**Formation energy and volume per atom computed for crystals of space group R3m**

Below are the formation energy and volume per atom of 13 crystals of space group R3m. The calculations used PBEsol as implemented in Quantum ESPRESSO.

```
crystal        formation energy (eV/atom)  volume per atom (Å³)
Si12GeSn                           0.0534                  21.1
SrCu3AuSb2                        -0.2491                  19.7
Nb2Ge3C5                           0.4077                  12.9
NaPTeSe                           -0.3236                  23.7
Mg3HgTe4                          -0.6398                  33.7
BaSrHf2Pt4Bi4                     -0.7157                  26.0
Sc2Cd3O6                          -2.1224                  14.2
Zn3HgTe4                          -0.3050                  29.6
LaYCF                             -1.5543                  17.2
Rb2SI3Br3                         -0.9028                  34.4
MgZn3Se2S2                        -0.8780                  21.6
MgSnP2                            -0.2220                  24.9
AgInTe2                           -0.1572                  33.3
```

The volume per atom is largest for Rb2SI3Br3, at 34.4 Å³, and smallest for Nb2Ge3C5, at 12.9 Å³. Knowing the formation energy of a crystal in this table tells little about its volume per atom. For the 4 entries that contain tellurium, the mean volume per atom comes to 30.1 Å³. The other entries average 21.3 Å³.